# Crystals of three elements: minimum direct gaps

For 14 crystals of three elements, the minimum direct gaps were calculated with LDA, using VASP 6.6.1, and the results are collected in the following table. Relaxation of the crystal structures was carried out in advance with PBEsol. Unlike the other quantities, the mean atomic mass is not calculated but derived from the chemical formula.

```
crystal          structure  mean atomic mass (u)  minimum direct gap (eV)
RuAsP               Pmn2_1                  69.0                     0.83
Ba3Y2O6             I4/mmm                  62.3                     2.53
Hf2TiO6             I4/mmm                  55.6                     1.34
YTaO4               Pmn2_1                  55.6                     4.46
ZrHfO4               P-4m2                  55.6                     4.26
Al3BAs4               Amm2                  48.9                     0.41
ScTaO4              Pmn2_1                  48.3                     4.08
Al2AsP              Pmn2_1                  40.0                     1.28
Sc3InN4              Pm-3m                  38.2                     0.58
SrTiO3            P6_3/mmc                  36.7                     1.72
K3Na2Cl5              Immm                  34.1                     4.70
Al5BP6                  Cm                  27.6                     1.40
SiGeO4              C222_1                  27.5                     4.04
ScAlO3    cubic perovskite                  24.0                     2.22
```

The minimum direct gap is largest for K3Na2Cl5, at 4.70 eV, and smallest for Al3BAs4, at 0.41 eV. Within this set of crystals, the minimum direct gap does not appear to depend on the mean atomic mass in any systematic way.

The mean minimum direct gap is 0.84 eV among the 3 crystals that contain arsenic and 2.85 eV among those that do not. Although the mean atomic mass of Al5BP6 (27.6 u) is close to that of SiGeO4 (27.5 u), their minimum direct gap differs markedly: 1.40 eV against 4.04 eV.